This table shows the density and volume per atom of 9 crystals that contain nickel. None of the values is measured: all were calculated in VASP with optB88-vdW.

| crystal | structure | density (g/cm³) | volume per atom (Å³) |
|---|---|---|---|
| NiIr11 | P-6m2 | 20.8 | 14.5 |
| TaNi3 | P6_3/mmc | 12.0 | 12.3 |
| NiCu2Pb | Heusler | 10.8 | 15.2 |
| AlNiCu2 | Heusler | 7.3 | 12.1 |
| ZrAlNi2 | Heusler | 6.8 | 14.3 |
| CoNiSe3 | R-3 | 6.8 | 17.3 |
| Co2NiSi6 | Immm | 4.9 | 13.0 |
| Co2NiSi6 | P-3m1 | 4.9 | 13.0 |
| V2NiSi6 | Immm | 4.2 | 14.5 |

Of all the crystals listed, CoNiSe3 has the largest volume per atom, at 17.3 Å³. The smallest volume per atom belongs to AlNiCu2, at 12.1 Å³. The volume per atom and the density seem to vary independently of each other in this table. To obtain the density, divide the mean atomic mass by the volume per atom. If the mass is given in u and the volume in Å³, the result is converted to g/cm³ by multiplying by 1.6605. The volume per atom is almost the same for NiIr11 and ZrAlNi2, at 14.5 Å³ and 14.3 Å³. Their densities, 20.8 g/cm³ and 6.8 g/cm³, differ clearly.